Using GPAW 26.7.0 and PBEsol+D4, the density and volume per atom were calculated for 9 crystals of space group Cmmm, as listed in the table below.

```
crystal  density (g/cm³)  volume per atom (Å³)
Ge                  6.73                  17.9
TiNb                6.99                  16.7
TaW                18.51                  16.4
NbW                14.18                  16.2
TiW                12.46                  15.4
WMo                15.17                  15.3
NbRu               10.62                  15.2
TiSi                4.54                  13.9
CuPd               10.78                  13.1
```

Of all the crystals listed, Ge comes out with the largest volume per atom (17.9 Å³), while CuPd has the smallest (13.1 Å³). In this table, the density and the volume per atom show no clear relation. To get a density, divide the mean atomic mass (in u) by the volume per atom (in Å³) and multiply by 1.6605. The result is in g/cm³.